Calculations with PBEsol in VASP 6.6.1 give the maximum atomic spin moments of the 7 crystals that contain phosphorus shown in the table. The mean atomic mass follows from the formula alone and is not computed.

```
crystal     structure  max. spin moment of an atom (μB)  mean atomic mass (u)
FePO4          P3_121                              3.96                  25.1
ErScP2O8        I-4m2                              2.87                  33.5
Fe5B2P         I4/mcm                              1.75                  41.5
MnCr2P3         P-3m1                              1.33                  42.0
Na4Cr4As3P       Pmm2                              2.21                  46.3
MnFeP          P4/nmm                              2.55                  47.3
BaFe2P2I2        Immm                              1.21                  80.7
```

The maximum atomic spin moment is largest for FePO4 and smallest for BaFe2P2I2, at 3.96 μB and 1.21 μB respectively. As a rule, though not without exception, a crystal with a higher mean atomic mass has a smaller maximum atomic spin moment. The trend does not hold for every pair. MnFeP has the higher mean atomic mass (47.3 u against 41.5 u), yet its maximum atomic spin moment is larger than that of Fe5B2P (2.55 μB against 1.75 μB).